Using PET-MAD-S 1.6 as implemented in UPET, we computed the lattice parameter c and longitudinal speed of sound of 9 crystals with the wurtzite structure. The table below summarizes these values.

```
crystal  c (Å)  longitudinal speed of sound (km/s)
MgO       5.01                                 7.8
ZnO       5.21                                 6.0
TaN       6.08                                 5.6
GaP       6.34                                 6.0
MgS       6.47                                 6.4
CdS       6.74                                 4.1
CdSe      7.07                                 3.6
GaSb      7.14                                 4.1
CdTe      7.59                                 3.1
```

There is a broad tendency for the longitudinal speed of sound to be lower in crystals whose lattice parameter c is larger. The trend does not hold for MgS and TaN. Although the lattice parameter c of MgS, 6.47 Å, is larger than that of TaN, 6.08 Å, its longitudinal speed of sound is higher, at 6.4 km/s against 5.6 km/s. Averaged over the 3 crystals that contain cadmium, the longitudinal speed of sound is 3.6 km/s, compared with 6.0 km/s for the remaining ones. The values of the longitudinal speed of sound span from 3.1 km/s, found for CdTe, to 7.8 km/s, found for MgO.